Listed below are the ionisation energy, surface energy relative to the bulk and H2 and minimum direct gap of 6 films with (001) faces that contain germanium. All values were calculated with PBEsol using GPAW 26.7.0.

```
crystal      crystal structure              film  ionisation energy (eV)  surface energy against bulk and H2 (J/m²)  minimum direct gap (eV)
Ge(001)                diamond   9.9 Å, H-capped                    4.71                                      0.601                    1.089
GeSn(001)                 Pmma   6.2 Å, H-capped                    4.92                                      0.763                    0.666
Ge3Sn(001)                C2/m  14.3 Å, H-capped                    4.38                                      0.606                    0.221
SiGeSn(001)               C2/m  10.6 Å, H-capped                    4.65                                      0.566                    0.843
SiGe(001)                 C2/m  20.1 Å, H-capped                    4.56                                      0.396                    0.892
SiGe2(001)                C2/c   6.5 Å, H-capped                    4.68                                      0.243                    1.098
```

Crystals with a larger minimum direct gap tend to have a lower surface energy relative to the bulk and H2. Ge(001) does not follow this tendency. Compared with SiGeSn(001), it has the larger minimum direct gap (1.089 eV against 0.843 eV), but the higher surface energy relative to the bulk and H2 (0.601 J/m² against 0.566 J/m²). The minimum direct gap of Ge(001) (1.089 eV) is close to that of SiGe2(001) (1.098 eV), while the surface energy relative to the bulk and H2 differs markedly: 0.601 J/m² against 0.243 J/m².